The work function, density of states near the Fermi level, surface energy and mean nearest-neighbour distance of films that contain nickel from calculation

Each of the 11 films that contain nickel in the table has been treated with PBEsol in Quantum ESPRESSO 7.5, and the work function, density of states near the Fermi level, surface energy and mean nearest-neighbour distance given there are the results of these calculations.

| crystal | crystal structure | film | work function (eV) | DOS within 0.2 eV of the Fermi level (states/eV per atom) | surface energy (J/m²) | mean nearest-neighbour distance (Å) |
|---|---|---|---|---|---|---|
| Co2Ni(110) | I4/mmm | 3.4 Å | 4.822 | 1.386 | 2.81 | 2.34 |
| NiMo2(101) | I4/mcm | 5.5 Å | 4.626 | 1.121 | 3.06 | 2.42 |
| TiCoNiSi2(100) | I-4m2 | 3.6 Å | 4.389 | 0.800 | 2.33 | 2.18 |
| Al2CoNi(110) | P4/mmm | 8.0 Å | 4.909 | 0.608 | 2.05 | 2.42 |
| Ni3Sn4(110) | C2/m | 11.4 Å | 4.483 | 0.602 | 1.28 | 2.53 |
| Al2NiAg(11-20) | R-3m | 5.6 Å | 4.321 | 0.545 | 1.43 | 2.47 |
| Co2NiSi6(100) | Immm | 3.8 Å | 4.806 | 0.532 | 1.81 | 2.28 |
| MnNiTe2(11-20) | R-3m | 5.7 Å | 4.255 | 0.515 | 0.67 | 2.58 |
| CoNiIrSi6(11-20) | P3m1 | 3.9 Å | 4.790 | 0.434 | 1.63 | 2.29 |
| NiPtSiGe(010) | Pmc2_1 | 17.7 Å | 4.768 | 0.405 | 1.98 | 2.34 |
| Li4NiPdAs4(100) | C2/m | 18.9 Å | 3.375 | 0.203 | 0.35 | 2.52 |

Broadly speaking, density of states near the Fermi level and surface energy move together: the crystals whose density of states near the Fermi level is higher mostly show a higher surface energy. A comparison of Ni3Sn4(110) with NiPtSiGe(010) runs the other way. With 0.602 states/eV per atom against 0.405 states/eV per atom, the density of states near the Fermi level of Ni3Sn4(110) is higher, while its surface energy, 1.28 J/m² against 1.98 J/m², is lower. No crystal in the table exceeds Co2Ni(110) in density of states near the Fermi level (1.386 states/eV per atom), and none falls below Li4NiPdAs4(100) (0.203 states/eV per atom).